Formation energy, mean nearest-neighbour distance, density and band gap of crystals of space group P1, calculated values

The following table reports calculated formation energy, mean nearest-neighbour distance, density and band gap for 17 crystals of space group P1. The calculations were made with r2SCAN, and VASP was used throughout.

| crystal | formation energy (eV/atom) | mean nearest-neighbour distance (Å) | density (g/cm³) | band gap (eV) |
|---|---|---|---|---|
| La9Pd4Pt2 | −0.82 | 3.000 | 8.15 | 0.00 |
| La9Pd5Pt | −0.75 | 3.004 | 7.78 | 0.00 |
| ScTa2AlO8 | −3.32 | 1.932 | 7.44 | 3.60 |
| Zn4Hg5Te6S3 | −0.36 | 2.561 | 6.74 | 0.00 |
| Zn2CdHg2PbS6 | −0.51 | 2.445 | 6.58 | 1.10 |
| Al4In2WO12 | −2.62 | 1.860 | 6.01 | 3.22 |
| ScAlGa2In4O12 | −2.27 | 1.939 | 5.91 | 2.28 |
| CdCu2SnSe2S2 | −0.47 | 2.377 | 5.28 | 0.15 |
| MgZnCdO3 | −1.89 | 1.997 | 5.23 | 1.51 |
| Zn4Si3GeN8 | −0.84 | 1.821 | 5.22 | 3.58 |
| Al3Ga2InSb6 | −0.23 | 2.674 | 4.89 | 0.86 |
| Zr3HfS8 | −1.75 | 2.543 | 4.78 | 1.04 |
| Cu3AgGe2S6 | −0.38 | 2.262 | 4.58 | 0.00 |
| GaAlAs2 | −0.54 | 2.454 | 4.49 | 1.46 |
| MgGeSbAs | −0.17 | 2.537 | 4.34 | 0.00 |
| Mg5ZnAl4N8 | −1.10 | 1.946 | 3.41 | 3.05 |
| MgZn3Cl8 | −1.53 | 2.278 | 2.69 | 4.98 |

The values of density lie between 2.69 g/cm³, found for MgZn3Cl8, and 8.15 g/cm³, found for La9Pd4Pt2. The values of the density and those of the band gap vary independently of one another, as far as this table shows. A similar density, 5.23 g/cm³ for MgZnCdO3 and 5.22 g/cm³ for Zn4Si3GeN8, is accompanied here by a distinct difference in band gap, 1.51 eV as compared with 3.58 eV. The mean density is 3.92 g/cm³ for the 4 crystals that contain magnesium, as against 5.99 g/cm³ for the rest of the table.